### Ionisation energy, electron affinity and minimum direct gap of films that contain tellurium

Each row of the table is one of 10 films that contain tellurium, and the columns give the ionisation energy, electron affinity and minimum direct gap. These numbers were not measured but calculated, with RPBE in SIESTA. These calculations did not relax the structures themselves. The structures had already been relaxed with PBE.

| crystal | crystal structure | film | ionisation energy (eV) | electron affinity (eV) | minimum direct gap (eV) |
|---|---|---|---|---|---|
| TlBiTe2(10-10) | R-3m | 6.6 Å | 4.2 | 4.04 | 0.20 |
| Ag2Te(001) | P2_1/c | 7.7 Å | 4.3 | 3.61 | 0.76 |
| La2ZnP2Te(11-20) | P-6m2 | 9.2 Å | 4.2 | 3.04 | 1.19 |
| CdPbTe2(11-20) | R-3m | 9.0 Å | 4.6 | 3.77 | 1.30 |
| GaCuTeSe(010) | Cc | 4.2 Å | 5.0 | 3.39 | 1.71 |
| Mg2Cd2TeSe3(11-20) | P3m1 | 8.8 Å | 5.8 | 3.65 | 2.15 |
| Mg3Cd3Te2SeS3(10-10) | P31m | 6.5 Å | 5.7 | 3.32 | 2.40 |
| Mg2ZnHgTe4(11-20) | R3m | 4.6 Å | 5.5 | 3.01 | 2.50 |
| Mg2Zn2HgTe5(11-20) | R3m | 4.5 Å | 5.5 | 2.99 | 2.51 |
| MgZn4Te5(11-20) | R3m | 4.4 Å | 5.5 | 2.61 | 2.84 |

Comparing any two crystals in the table, the one with the larger minimum direct gap will usually have the smaller electron affinity. This is a general pattern rather than a rule without exceptions. We can see an exception when we compare Mg2Cd2TeSe3(11-20) with La2ZnP2Te(11-20). Mg2Cd2TeSe3(11-20) has the larger minimum direct gap (2.15 eV against 1.19 eV), and yet its electron affinity of 3.65 eV is larger than the 3.04 eV of La2ZnP2Te(11-20). A second exception appears when we compare CdPbTe2(11-20) with Ag2Te(001). The minimum direct gap of CdPbTe2(11-20) is 1.30 eV, against 0.76 eV for Ag2Te(001), yet its electron affinity of 3.77 eV is larger than the 3.61 eV of Ag2Te(001). On average, the minimum direct gap is 2.48 eV for the 5 crystals that contain magnesium and 1.03 eV for all the others. The minimum direct gap spans a range from 0.20 eV for TlBiTe2(10-10) up to 2.84 eV for MgZn4Te5(11-20). These are the smallest and largest values in the table.